The table below lists the Young's modulus and longitudinal speed of sound of 7 crystals with the rock-salt structure, all calculated with GFN1-xTB in tblite 0.8.0.

```
crystal	Young's modulus (GPa)	longitudinal speed of sound (km/s)
SiGe	112	6.043
BAs	211	6.608
AgBr	31	3.341
BeSe	201	6.651
VC	294	7.859
TiC	360	9.526
AgCl	26	3.703
```

Of all the crystals in the table, TiC has the highest Young's modulus at 360 GPa, while AgCl has the lowest Young's modulus at 26 GPa. As a rule of thumb, the longitudinal speed of sound tends to be higher where the Young's modulus is higher. There are exceptions. Not all crystals follow this pattern. The Young's modulus is higher for BAs (211 GPa) than for BeSe (201 GPa), whereas the longitudinal speed of sound of BAs (6.608 km/s) is lower than that of BeSe (6.651 km/s).